Crystals of space group Pm that contain selenium and their band gap and mean nearest-neighbour distance

For each of 9 crystals of space group Pm that contain selenium, the band gap and mean nearest-neighbour distance were calculated using rev-vdW-DF2 as implemented in VASP 6.6.1, and the results are collected in the following table.

| crystal | band gap (eV) | mean nearest-neighbour distance (Å) |
|---|---|---|
| WMoSeS3 | 0.904 | 2.43 |
| W3MoTe2SeS5 | 0.853 | 2.47 |
| WMo3Se3S5 | 0.801 | 2.44 |
| HfPtSe2S2 | 0.498 | 2.49 |
| Sb5As3Se12 | 0.488 | 2.61 |
| In2SeS | 0.460 | 2.58 |
| NbW3Se8 | 0.000 | 2.57 |
| HfTiSn2Se3S5 | 0.000 | 2.55 |
| ZrMoTe2Se2 | 0.000 | 2.67 |

In most cases, a crystal whose band gap is larger has a mean nearest-neighbour distance that is smaller. The trend does not hold for Sb5As3Se12 and HfTiSn2Se3S5. The band gap is larger for Sb5As3Se12 (0.488 eV) than for HfTiSn2Se3S5 (0.000 eV), but the mean nearest-neighbour distance of Sb5As3Se12, 2.61 Å, is larger than the 2.55 Å of HfTiSn2Se3S5. The mean band gap is 0.586 eV for the 6 crystals that contain sulfur and 0.163 eV for those that do not.